# Computed volume per atom and effective hole mass of selected crystals of space group R3m

For 7 crystals of space group R3m, we calculated the volume per atom and effective hole mass with PBE, using CP2K, and collect the results in the following table.

| crystal | volume per atom (Å³) | hole mass (mₑ) |
|---|---|---|
| ZrHfPb2O6 | 14.812 | 0.76 |
| Ga5As3P2 | 22.755 | 0.09 |
| Ga4InP5 | 22.140 | 0.22 |
| BaCaTi2O6 | 12.850 | 1.30 |
| ScAlP2 | 23.473 | 0.59 |
| GaBP2 | 16.095 | 0.26 |
| Ca2TiSnO6 | 12.885 | 1.28 |

Looking down the table, one sees that the effective hole mass mostly runs opposite to the volume per atom: crystals with a larger volume per atom usually have a smaller effective hole mass. A comparison of ScAlP2 with Ga4InP5 runs against this tendency: ScAlP2 has a larger volume per atom (23.473 Å³ against 22.140 Å³), and yet its effective hole mass, 0.59 mₑ, is larger than the 0.22 mₑ of Ga4InP5.

Among the crystals in the table, ScAlP2 has the largest volume per atom (23.473 Å³) and BaCaTi2O6 has the smallest volume per atom (12.850 Å³). The mean volume per atom is 13.516 Å³ for the 3 crystals that contain oxygen and 21.116 Å³ for all other entries.